# Table of crystals of space group Amm2 with maximum atomic spin moment, density of states near the Fermi level and degree of spin polarisation near the Fermi level

This table covers 8 crystals of space group Amm2. For each crystal it gives the maximum atomic spin moment, density of states near the Fermi level and degree of spin polarisation near the Fermi level. The values come from calculations with WC in FLEUR. Before these calculations, all structures were relaxed with PBEsol.

```
crystal,max. spin moment of an atom (μB),DOS within 0.2 eV of the Fermi level (states/eV per atom),degree of spin polarisation (%)
Co3Ir3W2,0.4,0.7,2.2
V3Mn3Sn2,1.4,0.9,24.0
Gd2SiGe,7.1,0.7,26.3
Co3Cu3Sn2,0.9,0.9,35.2
Al2Co3Cu3,0.9,0.9,49.2
Co3Cu3Bi2,1.4,1.1,62.5
Fe2CoPd3,2.9,1.0,71.6
CoNi2Pd3,2.0,1.5,78.0
```

No crystal in the table has a degree of spin polarisation near the Fermi level above that of CoNi2Pd3, which is 78.0 %. No crystal has one below that of Co3Ir3W2, which is 2.2 %. Crystals with a higher density of states near the Fermi level mostly have a higher degree of spin polarisation near the Fermi level as well. An exception is V3Mn3Sn2. Its density of states near the Fermi level of 0.9 states/eV per atom is higher than the 0.7 states/eV per atom of Gd2SiGe. Its degree of spin polarisation near the Fermi level of 24.0 % is lower than the 26.3 % of Gd2SiGe.